Calculated band gap and electron affinity of films that contain oxygen

Calculations with r2SCAN+D3(BJ)-ATM in the unnamed plane-wave code gave the band gap and electron affinity of the 9 films that contain oxygen shown below.

```
crystal,crystal structure,film,band gap (eV),electron affinity (eV)
LaTaO4(010),P2/c,5.7 Å,4.89,2.194
HfO2(100),P4_2/nmc,19.7 Å,4.29,1.580
LaAlO3(11-20),R-3c,10.7 Å,4.26,2.198
BaZrO3(100),I4/mcm,6.0 Å,4.08,0.867
Sc6TeO12(11-20),R-3,9.2 Å,3.80,1.659
Ca2Ge3O8(110),C2/m,15.4 Å,3.77,3.247
TiO2(101),I4_1/amd,3.5 Å,3.52,4.652
BiVO4(101),I4_1/a,4.7 Å,3.49,3.399
TaNO(010),P2_1/c,5.1 Å,0.95,2.302
```

Where the electron affinity is larger, the band gap is mostly smaller. Compare LaTaO4(010) and BaZrO3(100). The electron affinity is larger for LaTaO4(010) (2.194 eV) than for BaZrO3(100) (0.867 eV), while the band gap is larger for LaTaO4(010) (4.89 eV) than for BaZrO3(100) (4.08 eV).